Mean nearest-neighbour distance and band gap of crystals that contain beryllium

The table below lists the mean nearest-neighbour distance and band gap of 7 crystals that contain beryllium, as calculated with PBE in the unnamed code.

| crystal | structure | mean nearest-neighbour distance (Å) | band gap (eV) |
|---|---|---|---|
| Zn4Be4SeS7 | P3m1 | 2.20 | 2.0 |
| ZnBe3Te2S2 | R3m | 2.29 | 1.7 |
| ZnBe3Se3S | R3m | 2.22 | 2.6 |
| ZnBe3Se4 | P-43m | 2.29 | 2.8 |
| CaBe2P2 | P-3m1 | 2.36 | 0.7 |
| Zn6Be4Te6Se3S | Pm | 2.41 | 0.8 |
| YNbBe2Ge2 | P-3m1 | 2.41 | 0.0 |

ZnBe3Se4 stands at the upper end of the range, with a band gap of 2.8 eV, and YNbBe2Ge2 at the lower end, with 0.0 eV. Crystals with a larger band gap tend, on the whole, to have a smaller mean nearest-neighbour distance. One departure concerns ZnBe3Se4 and Zn4Be4SeS7. With a band gap of 2.8 eV, ZnBe3Se4 exceeds Zn4Be4SeS7 (2.0 eV), while its mean nearest-neighbour distance, at 2.29 Å, is larger than that of Zn4Be4SeS7, at 2.20 Å.